Listed: 13 point defects in crystals that contain aluminium, with their change in volume per atom, distance to the site's neighbours and density of states near the Fermi level from r2SCAN calculations in VASP.

```
crystal,crystal structure,defect,change in volume (%),mean distance to neighbours (Å),DOS within 0.4 eV of the Fermi level (states/eV per atom)
AlCu,NiAs type,25% Au,7.2,2.7975,0.24
Al5Co2,P6_3/mmc,"Pb-doped, cell of 28 atoms",3.8,2.6966,0.29
Al,fcc,"Sn-doped, cell of 27 atoms",2.6,2.9048,0.42
Nb3Al,Pm-3n,25% Mg,1.4,2.9648,1.20
Y2AlSi2,Immm,14.3% In,1.1,2.7343,0.40
Ti4Nb3Al9,P4/mmm,"Mg-doped, cell of 32 atoms",0.7,2.8602,0.54
AlB2,P6/mmm,"Zn-doped, cell of 24 atoms",0.7,2.3992,0.12
Al2CuIr,P4/mmm,6.25% Zn,0.0,2.6077,0.25
NbAlRu2,Heusler,"Ta-doped, cell of 32 atoms",0.0,2.6631,0.07
Nb2AlC,R-3m,14.3% Ga,-0.1,3.0483,0.51
Al2Pt,antifluorite,"Ir-doped, cell of 24 atoms",-0.3,2.5259,0.39
La3Al11,Immm,4.55% Zn,-0.3,2.9250,0.31
ScAl3,Cu3Au type,25% Ti,-2.6,2.8368,0.30
```

Distance to the site's neighbours and density of states near the Fermi level mostly rise together: a larger distance to the site's neighbours usually means a higher density of states near the Fermi level. An exception: the distance to the site's neighbours of AlCu with 25% Au is larger than that of Ir-doped Al2Pt (2.7975 Å against 2.5259 Å), but its density of states near the Fermi level is lower (0.24 states/eV per atom against 0.39 states/eV per atom). The 4 crystals that contain niobium have a mean density of states near the Fermi level of 0.58 states/eV per atom, the others one of 0.30 states/eV per atom.